# Computed volume per atom and density for a set of crystals of four elements

Listed here are 7 crystals of four elements together with their volume per atom and density, as calculated in VASP at the PBEsol level. No calculation is needed for the mean atomic mass, which is determined by the formula.

| crystal | structure | volume per atom (Å³) | mean atomic mass (u) | density (g/cm³) |
|---|---|---|---|---|
| BaSrTi2O6 | P-1 | 12.24 | 41.67 | 5.65 |
| Sr2NbInO6 | Fm-3m | 13.55 | 47.90 | 5.87 |
| Ba4ZrHf3O12 | C2/m | 14.42 | 68.40 | 7.88 |
| LaBi2ClO4 | P4/mmm | 17.50 | 82.04 | 7.79 |
| K2InTlF6 | Fm-3m | 19.93 | 51.14 | 4.26 |
| K2PtC6N6 | P-31m | 21.02 | 28.63 | 2.26 |
| SrLi2SnS4 | I-42m | 21.66 | 43.56 | 3.34 |

The highest density here belongs to Ba4ZrHf3O12 (7.88 g/cm³), and the lowest to K2PtC6N6 (2.26 g/cm³). Crystals with a higher mean atomic mass generally have a higher density as well, though not without exception.

LaBi2ClO4 does not follow this pattern: its mean atomic mass is higher than that of Ba4ZrHf3O12 (82.04 u against 68.40 u), yet its density is lower (7.79 g/cm³ against 7.88 g/cm³). The relation used throughout is that density equals mean atomic mass divided by volume per atom. The conversion from u per Å³ to g/cm³ is a factor of 1.6605.